### Computed density, mean nearest-neighbour distance and formation energy for crystals that contain silicon

For 11 crystals that contain silicon, the table reports the density, mean nearest-neighbour distance and formation energy as calculated with PBEsol in GPAW 26.7.0.

<table>
<tr><th>crystal</th><th>density (g/cm³)</th><th>mean nearest-neighbour distance (Å)</th><th>formation energy (eV/atom)</th></tr>
<tr><td>SiGe5N8 (Pm)</td><td>4.892</td><td>1.815</td><td>-0.3022</td></tr>
<tr><td>ZrSi4C5 (P3m1)</td><td>3.823</td><td>1.916</td><td>-0.0961</td></tr>
<tr><td>SiGePb (Cm)</td><td>6.334</td><td>2.493</td><td>0.2558</td></tr>
<tr><td>Ti4W3MoSi8 (Pm)</td><td>7.754</td><td>2.494</td><td>-0.4593</td></tr>
<tr><td>YTaCu2Si4 (P4mm)</td><td>6.819</td><td>2.516</td><td>-0.4393</td></tr>
<tr><td>HfTiSi2 (P2_1/m)</td><td>7.450</td><td>2.520</td><td>-0.8497</td></tr>
<tr><td>HfTaSi4 (Amm2)</td><td>8.513</td><td>2.542</td><td>-0.4951</td></tr>
<tr><td>Ti2VSi3 (Amm2)</td><td>4.663</td><td>2.582</td><td>-0.5643</td></tr>
<tr><td>W2MoSiGe5 (C2)</td><td>10.767</td><td>2.609</td><td>-0.0965</td></tr>
<tr><td>W2Si3Ge (Amm2)</td><td>10.527</td><td>2.611</td><td>-0.3212</td></tr>
<tr><td>Hf2SiGeTe8 (Pmmm)</td><td>6.790</td><td>2.767</td><td>-0.1992</td></tr>
</table>

Knowing the formation energy of a crystal here says little about its mean nearest-neighbour distance. The table places SiGePb at the top in formation energy with 0.2558 eV/atom and HfTiSi2 at the bottom with -0.8497 eV/atom.